Using LDA in FLEUR, we calculated the density of states near the Fermi level and Fermi velocity of 12 crystals that contain aluminium, and the results are listed below. The geometries come from an earlier relaxation with PBEsol. For mean atomic mass, the formula is all that is needed, so this column is not a calculated property.

```
crystal	structure	DOS within 0.2 eV of the Fermi level (states/eV per atom)	mean Fermi velocity (×10⁵ m/s)	mean atomic mass (u)
TiAlNiRh	P4mm	0.86	3.012	59.1
AlCuIrRu	P4mm	0.86	2.746	96.0
AlNiCu	Pmmm	0.42	6.333	49.7
CrAlRu2	Heusler	0.79	1.985	70.3
AlGaNiRu	P4mm	0.35	5.329	64.1
Mn3Al	I4/mmm	1.11	2.385	47.9
AlCu	WC type	0.24	8.512	45.3
NbAlNiRu	P4mm	0.86	3.441	69.9
AlGaNi2	Heusler	0.41	7.338	53.5
La3Al	Cu3Au type	1.30	3.310	110.9
LiAl2Pt	Heusler	0.24	10.022	64.0
AlCoNi2	R-3m	0.97	2.891	50.8
```

Crystals with a higher density of states near the Fermi level tend to have a lower Fermi velocity, though there are exceptions. Counterexample: La3Al, density of states near the Fermi level 1.30 states/eV per atom, Fermi velocity 3.310 ×10⁵ m/s, against CrAlRu2, density of states near the Fermi level 0.79 states/eV per atom, Fermi velocity 1.985 ×10⁵ m/s. The density of states near the Fermi level is higher for La3Al, the Fermi velocity higher.